A look at maximum atomic spin moments in crystals that contain oxygen

What follows are the calculated maximum atomic spin moments of 16 crystals that contain oxygen. The method was LDA, and the program was FLEUR MaX-R8.1. These calculations start from structures relaxed with PBEsol. No calculation was needed for the mean atomic mass. The chemical formula fixes it.

| crystal | structure | mean atomic mass (u) | max. spin moment of an atom (μB) |
|---|---|---|---|
| MoO2 | P4_2/mnm | 42.65 | 0.453 |
| Pr2O3 | P6/mmm | 65.96 | 1.860 |
| TiGaO3 | R3c | 33.12 | 0.737 |
| Sr2TiMnO6 | Fm-3m | 37.40 | 2.411 |
| LiCrO2 | R-3m | 22.73 | 2.585 |
| HfNbV2O8 | Pmmm | 41.77 | 1.152 |
| NdOF | R-3m | 59.75 | 2.974 |
| GdO | zinc blende | 86.62 | 6.786 |
| NaCrO2 | C2/m | 26.75 | 2.445 |
| TiMnO3 | R-3 | 30.16 | 4.052 |
| HfTi2VO8 | Cmmm | 37.76 | 0.733 |
| Li2CoGeO4 | P2/m | 26.18 | 2.493 |
| MgFeO2 | C2/m | 28.04 | 3.376 |
| SrRuO3 | I4/mcm | 47.34 | 0.643 |
| KMo2O4 | spinel | 42.14 | 0.509 |
| LaNdO3 | P3m1 | 66.23 | 2.962 |

The maximum atomic spin moment is largest for GdO (6.786 μB) and smallest for MoO2 (0.453 μB). Knowing the mean atomic mass of a crystal here says little about its maximum atomic spin moment.